Calculated formation energy, mean nearest-neighbour distance and density of crystals that contain phosphorus

For 16 crystals that contain phosphorus, the formation energy, mean nearest-neighbour distance and density were determined by calculation. The method was PET-MAD-S 1.6 and the code was UPET. The mean atomic mass listed in the table is obtained from the composition alone and not from the calculations.

```
crystal      structure  mean atomic mass (u)  formation energy (eV/atom)  mean nearest-neighbour distance (Å)  density (g/cm³)
AlGaInP3          P3m1                    51                     -0.5061                               2.3958              3.8
TaNbP2            Imm2                    84                     -1.0659                               2.5340              8.8
Al5As3P2         I-4m2                    42                     -0.6569                               2.4147              3.2
NaPF6            Fm-3m                    21                     -2.9673                               1.6951              2.4
Ga2In2SbP3        Fmm2                    73                     -0.3302                               2.4641              4.9
RuP4               P-1                    45                     -0.5239                               2.2145              4.7
Al2PN             P3m1                    25                     -0.8160                               2.0216              2.8
GaIn3P4           Pmmm                    67                      0.2109                               2.7153              5.5
ZnSn5BiAsP2       Amm2                   100                      0.2155                               2.5974              6.1
In4As3P           Amm2                    89                     -0.3750                               2.6016              5.4
Hg3P2            Pn-3m                   133                      0.5123                               2.7185              8.9
La2PN             R-3m                    81                     -1.6375                               2.7446              6.1
ZnAl2P2I2           P1                    62                     -0.4640                               2.3999              3.7
AlGa2As2P           Pm                    58                     -0.5262                               2.4063              4.4
YPt2SnP         P4/nmm                   126                     -0.8992                               2.6484             10.7
GaIn2BP4         P-4m2                    54                     -0.1766                               2.3072              4.4
```

- On the whole, the data show a positive tendency, with a larger mean nearest-neighbour distance mostly found alongside a higher mean atomic mass.
- TaNbP2 and GaIn3P4 run counter to this tendency. The mean atomic mass of TaNbP2 (84 u) exceeds that of GaIn3P4 (67 u), whereas the mean nearest-neighbour distance of TaNbP2 (2.5340 Å) is smaller than that of GaIn3P4 (2.7153 Å).
- Another deviation concerns ZnSn5BiAsP2 and La2PN. Although the mean atomic mass of ZnSn5BiAsP2 is higher (100 u versus 81 u), its mean nearest-neighbour distance is smaller (2.5974 Å versus 2.7446 Å).
- Of the crystals considered, La2PN has the largest mean nearest-neighbour distance, at 2.7446 Å, whereas NaPF6 has the smallest, at 1.6951 Å.